### Table of maximum zone-centre phonon frequency without LO shift and volume per atom for crystals of two elements

The table lists the maximum zone-centre phonon frequency without LO shift and volume per atom of 16 crystals of two elements, calculated with RPBE in VASP 6.6.1.

```
crystal,"max. phonon at Γ, no LO shift (cm⁻¹)",volume per atom (Å³)
CaCd (CsCl type),131,30.2
TaSi (rock salt),349,17.4
InSb (zinc blende),158,37.9
CoGe (P2_13),278,12.8
RuSb2 (Pnnm),227,22.2
AlCo (CsCl type),320,11.8
SnO2 (rutile),701,12.9
RuP2 (Pnnm),485,14.9
ZnO (zinc blende),340,12.8
InP (zinc blende),274,27.2
PtGe (zinc blende),212,22.8
ZrOs (CsCl type),174,17.9
SiC (zinc blende),768,10.6
TaB (rock salt),573,12.3
RuSi (CsCl type),216,12.8
TiSi (Cmmm),345,14.9
```

No crystal in the table exceeds the maximum zone-centre phonon frequency without LO shift of SiC, which is 768 cm⁻¹, and none falls below that of CaCd, which is 131 cm⁻¹. As a rule, a higher maximum zone-centre phonon frequency without LO shift goes with a smaller volume per atom, though not in every case.

The tendency does not hold for TaSi and RuSi. The maximum zone-centre phonon frequency without LO shift of TaSi, 349 cm⁻¹, is higher than that of RuSi, 216 cm⁻¹, but its volume per atom, 17.4 Å³, is larger than the 12.8 Å³ of RuSi. A further case is given by SnO2, whose maximum zone-centre phonon frequency without LO shift is 701 cm⁻¹ and thus higher than that of AlCo (320 cm⁻¹). Its volume per atom, however, is larger: 12.9 Å³ for SnO2 against 11.8 Å³ for AlCo.